The 10 crystals of space group P4mm that contain oxygen in the table below were calculated with PBE in VASP, and for each we give the refractive index, static permittivity, birefringence and minimum direct gap.

```
crystal    long-wavelength refractive index  static relative permittivity  birefringence, extraordinary less ordinary index  minimum direct gap (eV)
RbTaO3                                 2.25                         167.6                                            -0.197                      2.8
CaTiO3                                 2.19                          21.3                                            -0.162                      2.9
Ca2ZrTiO6                              2.10                          21.2                                            -0.096                      3.0
Ba2HfTiO6                              2.27                          56.2                                            -0.093                      2.5
NaTi2BiO6                              2.28                          26.3                                            -0.091                      2.4
PbTiO3                                 2.48                          32.9                                            -0.065                      2.9
CaZrO3                                 2.06                          33.8                                            -0.046                      3.9
Ca2ZrHfO6                              2.05                          42.8                                            -0.040                      3.9
Mg2HfTiO6                              1.95                          19.9                                            -0.031                      3.2
Ti2SnPbO6                              2.49                          33.6                                            -0.030                      2.2
```

As a rule, though not a strict one, the refractive index decreases as the minimum direct gap increases. PbTiO3 and Ba2HfTiO6 run against this pattern. PbTiO3 has the larger minimum direct gap (2.9 eV vs. 2.5 eV), and still its refractive index, 2.48, is higher than the 2.27 found for Ba2HfTiO6. The 3 crystals that contain zirconium have a mean minimum direct gap of 3.6 eV, compared with 2.7 eV for the rest. The calculations do not establish that every crystal in this set can be made. Some exist only on paper.